For 8 crystals that contain nitrogen, density, mean nearest-neighbour distance, formation energy and minimum direct gap were calculated with PBE+D3(BJ), using VASP. The table gives the results.

```
crystal,structure,density (g/cm³),mean nearest-neighbour distance (Å),formation energy (eV/atom),minimum direct gap (eV)
SiPbN2,R3m,7.271,1.89,-0.179,1.547
ZrPbN2,P3m1,6.941,2.13,-0.592,0.982
GaN,zinc blende,6.032,1.96,-0.562,1.678
ZrTiI2N2,Pmm2,5.253,2.34,-1.452,0.424
InAlN2,Amm2,5.117,1.90,-0.236,0.180
B2SbN3,P-6m2,4.274,1.72,0.033,0.304
LiYNCl,R3m,3.798,2.38,-1.699,3.471
GaB5P2N4,Cm,2.701,1.57,-0.316,1.408
```

LiYNCl has the largest mean nearest-neighbour distance in the table, 2.38 Å. GaB5P2N4 has the smallest, 1.57 Å. Crystals with a larger mean nearest-neighbour distance mostly have a lower formation energy. SiPbN2 and GaB5P2N4 go against this. SiPbN2 has the larger mean nearest-neighbour distance (1.89 Å against 1.57 Å), yet its formation energy is higher: −0.179 eV/atom against −0.316 eV/atom.